Volume per atom, maximum zone-centre phonon frequency without LO shift and density, crystals that contain gold

Calculated volume per atom, maximum zone-centre phonon frequency without LO shift and density of 6 crystals that contain gold. Method SevenNet-0, program SevenNet.

| crystal | volume per atom (Å³) | max. phonon at Γ, no LO shift (cm⁻¹) | density (g/cm³) |
|---|---|---|---|
| La2Co3AuSi4 (P-4m2) | 16.937 | 344.4 | 7.49 |
| NiAuSn (I4/mmm) | 17.842 | 176.8 | 11.61 |
| La2AuSi3Ge3 (Amm2) | 21.913 | 355.9 | 6.54 |
| Gd2AuAs4 (P-4m2) | 22.257 | 160.0 | 8.65 |
| SrMnAuAs2 (I-4m2) | 22.471 | 153.4 | 7.23 |
| Ag2Au2TeSe (Amm2) | 25.151 | 175.4 | 8.98 |

Where maximum zone-centre phonon frequency without LO shift is higher, volume per atom is mostly smaller. An exception is La2AuSi3Ge3: its maximum zone-centre phonon frequency without LO shift is higher than that of La2Co3AuSi4 (355.9 cm⁻¹ against 344.4 cm⁻¹), yet its volume per atom is larger (21.913 Å³ against 16.937 Å³). Of all entries, Ag2Au2TeSe has the largest volume per atom and La2Co3AuSi4 the smallest volume per atom, with 25.151 Å³ and 16.937 Å³.

Not all crystals listed here are necessarily possible to make. Some exist only on paper, and calculations like these do not settle the question.